Listed are 14 point defects in crystals that contain molybdenum with their distance to the site's neighbours and substitution energy, all computed at the PBE+D3(BJ) level in the unnamed plane-wave code.

```
crystal      crystal structure                      defect  mean distance to neighbours (Å)  substitution energy (eV)
MoSeS                    P-6m2  Sb-doped, cell of 24 atoms                           2.5564                      4.68
NbW2MoSe8                 P3m1  In-doped, cell of 48 atoms                           2.6722                      4.21
VMoS4                    P-6m2   P-doped, cell of 24 atoms                           2.4167                      1.77
TiReMo2S8                 Pmm2   P-doped, cell of 24 atoms                           2.4349                      1.77
TaMo3Se2S6                  Pm   N-doped, cell of 24 atoms                           2.0014                      1.51
Mo4Te3S5                  P3m1   P-doped, cell of 48 atoms                           2.4367                      1.45
W3MoTe4S4                   Pm  As-doped, cell of 24 atoms                           2.5327                      1.42
TiPdMoS6                    Cm  Sb-doped, cell of 27 atoms                           2.8288                      0.76
WMo2SnTe8                   Pm  As-doped, cell of 24 atoms                           2.6039                      0.42
Ta2Mo2Te3S5                 Cm  Br-doped, cell of 24 atoms                           2.6439                      0.10
W3MoTe8                     Pm   I-doped, cell of 24 atoms                           2.8477                     −0.13
WMoSeS3                   P3m1   V-doped, cell of 24 atoms                           2.3527                     −0.19
WMoSe2S2                  P3m1  Ta-doped, cell of 24 atoms                           2.4969                     −0.67
WMoS2O2                  P-6m2   F-doped, cell of 24 atoms                           2.2289                     −0.73
```

No clear link between substitution energy and distance to the site's neighbours appears here. The substitution energy ranges from −0.73 eV for F-doped WMoS2O2 to 4.68 eV for Sb-doped MoSeS. The energies given are for neutral defects, taking the pure elements as the source and sink of exchanged atoms.